Calculated density, volume per atom and band gap of crystals that contain zinc

For 17 crystals that contain zinc I ran RPBE calculations in Quantum ESPRESSO 7.5. The table shows the resulting density, volume per atom and band gap. The mean atomic mass column comes straight from the chemical formula, not from the calculations.

```
crystal      structure  mean atomic mass (u)  density (g/cm³)  volume per atom (Å³)  band gap (eV)
ZnBe5           P6/mmm                 18.41              3.2                  9.67          0.000
MgZnAl4O8        F-43m                 23.26              3.9                  9.96          4.311
ZnAl2O4         spinel                 26.19              4.4                  9.97          3.854
MgZnO2           P-4m2                 30.42              4.0                 12.61          1.985
ZnO           P4_2/mnm                 40.69              5.0                 13.49          0.994
ZnO          rock salt                 40.69              6.4                 10.56          0.841
ZnO        zinc blende                 40.69              5.2                 12.87          0.837
ZnO           wurtzite                 40.69              5.3                 12.86          0.952
ZnGeN2            P3m1                 41.51              5.6                 12.23          0.000
ZnS             P6_3mc                 48.72              3.9                 20.81          2.091
ZnCu         CsCl type                 64.46              8.0                 13.39          0.000
ZnSe          wurtzite                 72.18              4.9                 24.41          1.218
ZnCd2SeS2         P3m1                 72.22              4.6                 26.22          1.072
ZnTe       zinc blende                 96.49              5.2                 30.75          1.043
Zn2CuAu        Heusler                 97.82             10.7                 15.14          0.000
ZnAu         CsCl type                131.18             13.1                 16.59          0.000
ZnPt3       Cu3Au type                162.66             17.5                 15.44          0.000
```

- The mean atomic mass and the volume per atom follow each other fairly well: a higher mean atomic mass mostly means a larger volume per atom, with some exceptions.
- It doesn't hold for every pair. For ZnPt3 I get a mean atomic mass of 162.66 u and a volume per atom of 15.44 Å³, for ZnCd2SeS2 a mean atomic mass of 72.22 u and a volume per atom of 26.22 Å³, so ZnPt3 has the higher mean atomic mass but its volume per atom is smaller.
- The 7 crystals that contain oxygen have a mean volume per atom of 11.76 Å³, the others one of 18.46 Å³.
- Of all the entries, ZnTe comes out with the largest volume per atom (30.75 Å³), while the smallest volume per atom belongs to ZnBe5 (9.67 Å³).
- ZnTe and Zn2CuAu are a good example that a similar mean atomic mass doesn't mean a similar volume per atom. The mean atomic mass values are 96.49 u and 97.82 u, the volume per atom values 30.75 Å³ and 15.14 Å³.

Measured band gaps are usually larger than those from RPBE. RPBE usually gives volumes slightly larger than measured, so the densities come out slightly too low.